Results for crystals of space group I-4 that contain oxygen: density, mean nearest-neighbour distance and formation energy

Below you find the density, mean nearest-neighbour distance and formation energy for 13 crystals of space group I-4 that contain oxygen. The numbers are calculated values. We used SevenNet-l3i5 in SevenNet. Unlike the other columns, the mean atomic mass depends only on the formula.

| crystal | mean atomic mass (u) | density (g/cm³) | mean nearest-neighbour distance (Å) | formation energy (eV/atom) |
|---|---|---|---|---|
| SiO2 | 20.03 | 1.997 | 1.6233 | -2.7980 |
| AlPO4 | 20.33 | 2.077 | 1.5726 | -2.6665 |
| TiGeO4 | 30.75 | 2.346 | 1.7673 | -2.3239 |
| LiSiBO4 | 15.69 | 2.671 | 1.5860 | -2.5733 |
| SiGeO4 | 27.45 | 2.841 | 1.6555 | -2.1965 |
| GaPO4 | 27.45 | 2.919 | 1.5961 | -2.1309 |
| Zr2NbAlO8 | 35.86 | 5.387 | 1.9146 | -3.0034 |
| LiScZrHfO6 | 41.76 | 5.481 | 2.1450 | -3.0204 |
| LaYScAlO6 | 39.57 | 5.536 | 2.0280 | -3.3433 |
| LiYZrHfO6 | 46.16 | 5.822 | 2.1593 | -3.1123 |
| LiLaZrHfO6 | 51.16 | 6.261 | 2.1690 | -3.1617 |
| Zr2HfSnO8 | 50.64 | 7.158 | 2.0425 | -2.9087 |
| LaScTa2O8 | 56.15 | 7.284 | 1.9725 | -3.1354 |

The highest density belongs to LaScTa2O8 (7.284 g/cm³). The lowest density belongs to SiO2 (1.997 g/cm³). Crystals with a higher mean atomic mass tend to have a higher density as well. AlPO4 and LiSiBO4 break the pattern. AlPO4 has the higher mean atomic mass, at 20.33 u against 15.69 u. Its density, 2.077 g/cm³, is lower than the 2.671 g/cm³ of LiSiBO4. Although AlPO4 has the heavier atoms, LiSiBO4 is denser. What decides it is the volume per atom, 16.252 Å³ in AlPO4 against 9.753 Å³ in LiSiBO4. Some of these crystals exist only on paper. Calculations of this kind cannot show which of them can be made.